### Films with (10-11) faces: ionisation energy, electron affinity and band gap

The following table gives calculated values of ionisation energy, electron affinity and band gap for 8 films with (10-11) faces. All calculations used PBE and were run in GPAW. The geometries used here come from an earlier relaxation with PBEsol.

```
crystal        crystal structure                    film  ionisation energy (eV)  electron affinity (eV)  band gap (eV)
SiSn(10-11)                 R-3m         7.1 Å, H-capped                     4.2                    3.97          0.210
TeS2(10-11)                    –  10 Å, S at the surface                     5.4                    5.04          0.345
Ge(10-11)               P6_3/mmc         7.7 Å, H-capped                     4.4                    3.34          1.045
GaInO3(10-11)                R-3                   8.6 Å                     6.4                    5.14          1.300
Ga2O3(10-11)                R-3c                   4.1 Å                     7.0                    4.68          2.334
TiO2(10-11)               P6_222                   3.9 Å                     7.3                    4.68          2.599
TiZnO3(10-11)                R-3                   8.4 Å                     6.7                    3.89          2.789
AlGaO3(10-11)                R-3                   8.1 Å                     7.2                    4.38          2.834
```

A higher ionisation energy mostly goes with a larger band gap in this table. An exception: TeS2(10-11) has a higher ionisation energy than Ge(10-11) (5.4 eV and 4.4 eV), but the band gap of TeS2(10-11), 0.345 eV, is smaller than that of Ge(10-11), 1.045 eV. Averaged over the 5 crystals that contain oxygen, the band gap is 2.371 eV, compared with 0.533 eV for the remaining crystals. Reading down the band gap column, the largest value is that of AlGaO3(10-11), 2.834 eV, and the smallest value is that of SiSn(10-11), 0.210 eV.